### The electron affinity, band gap and mean nearest-neighbour distance of films that contain fluorine

Using Quantum ESPRESSO and the LDA method, we computed the electron affinity, band gap and mean nearest-neighbour distance for 15 films that contain fluorine, and the table gathers them in one place.

| crystal | crystal structure | film | electron affinity (eV) | band gap (eV) | mean nearest-neighbour distance (Å) |
|---|---|---|---|---|---|
| LiF(001) | rock salt | 13.7 Å | 0.9 | 7.18 | 1.9416 |
| CaF2(110) | fluorite | 9.4 Å | 1.1 | 5.85 | 2.2555 |
| NaF(001) | rock salt | 9.0 Å | 1.2 | 5.98 | 2.2452 |
| RbLaF4(11-20) | R-3m | 8.3 Å | 1.3 | 5.95 | 2.3553 |
| Sr2CaF6(11-20) | P-3m1 | 3.9 Å | 1.4 | 6.02 | 2.2632 |
| NaYF4(11-20) | – | 8 Å, Y at the surface | 1.6 | 6.11 | 2.1635 |
| CaHfO2F2(11-20) | R3m | 3.7 Å | 1.9 | 4.65 | 2.0352 |
| Cs2NaScF6(110) | Fm-3m | 12.1 Å | 1.9 | 6.10 | 2.1976 |
| Na2YScF8(11-20) | – | 8 Å, Sc at the surface | 2.1 | 6.44 | 2.0750 |
| Na2YSbF8(11-20) | – | 8 Å, Sb at the surface | 2.1 | 4.72 | 2.1384 |
| PbF2(111) | fluorite | 17.0 Å | 2.6 | 4.05 | 2.4539 |
| PbClF(100) | P4/nmm | 4.0 Å | 3.5 | 3.65 | 2.4514 |
| Na2YTlF8(11-20) | – | 8 Å, Tl at the surface | 4.6 | 3.45 | 2.1733 |
| Zn3Hg3Cl2F10(100) | – | 10 Å, Cl at the surface | 6.6 | 0.42 | 2.0961 |
| ZnHgF4(100) | Cmmm | 10.5 Å | 6.6 | 1.29 | 2.0471 |

The band gap ranges from 0.42 eV for Zn3Hg3Cl2F10(100) up to 7.18 eV for LiF(001). Crystals with a larger electron affinity tend to have a smaller band gap. One exception is Na2YScF8(11-20). Its electron affinity of 2.1 eV is larger than the 1.1 eV of CaF2(110), but its band gap, at 6.44 eV, is larger than that of CaF2(110), at 5.85 eV.